**Crystals of two elements: degree of spin polarisation near the Fermi level, Fermi velocity and net spin moment per atom**

The following table collects calculated degree of spin polarisation near the Fermi level, Fermi velocity and net spin moment per atom for 13 crystals of two elements. We obtain them with LDA in Quantum ESPRESSO. A relaxation with PBE precedes these calculations and supplies the structures.

| crystal | structure | degree of spin polarisation (%) | mean Fermi velocity (×10⁵ m/s) | net moment per atom (μB) |
|---|---|---|---|---|
| CoPt | C2/m | 65 | 3.14 | 1.136 |
| FeCo2 | I4/mmm | 53 | 3.67 | 1.913 |
| AlFe3 | Fm-3m | 48 | 2.49 | 1.479 |
| FePd3 | Cu3Au type | 47 | 2.80 | 1.075 |
| GaFe3 | Fm-3m | 46 | 2.50 | 1.534 |
| FeN | NiAs type | 42 | 3.46 | 0.843 |
| Fe3Sn | Fm-3m | 42 | 3.26 | 1.619 |
| Co2Rh | Immm | 39 | 2.80 | 1.397 |
| MnO | rock salt | 34 | 3.89 | 2.300 |
| MnGa | P4/mmm | 29 | 4.85 | 1.231 |
| Co2Ir | I4/mmm | 11 | 3.03 | 1.087 |
| Fe3Si | Fm-3m | 9 | 2.39 | 1.223 |
| MnAu2 | I4/mmm | 8 | 7.44 | 1.332 |

The degree of spin polarisation near the Fermi level ranges from 8 % for MnAu2 to 65 % for CoPt. The data give no clear link between the degree of spin polarisation near the Fermi level and the Fermi velocity. On average, the degree of spin polarisation near the Fermi level is 24 % for the 3 crystals that contain manganese and 40 % for the rest.